## Computed band gaps, crystals of space group P-3m1

Calculations with PW91 in SIESTA gave the band gaps of the 8 crystals of space group P-3m1 in this table. Structures: relaxed with r2SCAN before the calculations reported here. Only the mean atomic mass is taken from the formula. The calculations do not supply it.

| crystal | mean atomic mass (u) | band gap (eV) |
|---|---|---|
| K2PtC2 | 59.5 | 1.0 |
| LuF3 | 58.0 | 7.0 |
| Hf4Nb2CN5 | 81.8 | 0.0 |
| Ti2W2SiC3 | 65.9 | 0.0 |
| Ti4Nb2CN5 | 38.3 | 0.0 |
| Cs2PtC2 | 97.0 | 1.3 |
| Rb2PtC2 | 78.0 | 1.2 |
| Bi2Se | 165.6 | 0.0 |

The mean atomic mass gives no clear guide to the band gap here. The band gap grows at every step along K2PtC2 1.0 eV, Rb2PtC2 1.2 eV, Cs2PtC2 1.3 eV, where one element moves down its group.

Such calculations leave open whether every crystal here can be made. Some exist only on paper.